Computed band gaps for crystals that contain hydrogen

For 15 crystals that contain hydrogen, we calculate the band gaps with LDA, running the calculations in GPAW, and collect the results in the table below. A prior relaxation with PBE fixes the crystal structures used here. The mean atomic mass is simple arithmetic on the formula, not an output of the calculations.

| crystal | structure | band gap (eV) | mean atomic mass (u) |
|---|---|---|---|
| AlH3S3 | P2_12_12_1 | 2.58 | 18 |
| LiCuH2 | I-42d | 1.81 | 18 |
| CaPbH4 | Pmn2_1 | 0.00 | 42 |
| InH2Cl | P6/mmm | 0.00 | 38 |
| K2SnH6O6 | R-3 | 3.45 | 20 |
| BaH2 | P-62m | 2.83 | 46 |
| LiH2ClO | Cmcm | 5.04 | 12 |
| GaHO2 | Pmn2_1 | 2.88 | 26 |
| RuH3 | R-3c | 0.00 | 26 |
| Hf2PdH2 | I4/mmm | 0.00 | 93 |
| NaLi3H8Cl4O4 | C2/m | 4.82 | 13 |
| TaVH | Fdd2 | 0.00 | 78 |
| NaH6SO6F | R3 | 4.15 | 12 |
| LiCuH2 | P6_3/mmc | 0.00 | 18 |
| ScH2Cl | P6/mmm | 0.00 | 21 |

Crystals with a larger band gap mostly have a lower mean atomic mass. With a band gap of 2.83 eV, BaH2 outranks LiCuH2 (P6_3/mmc) at 0.00 eV. Its mean atomic mass, however, comes out higher: 46 u for BaH2 against 18 u for LiCuH2 (P6_3/mmc). On average, the band gap comes to 4.07 eV for the 5 crystals that contain oxygen and to 0.72 eV for the rest.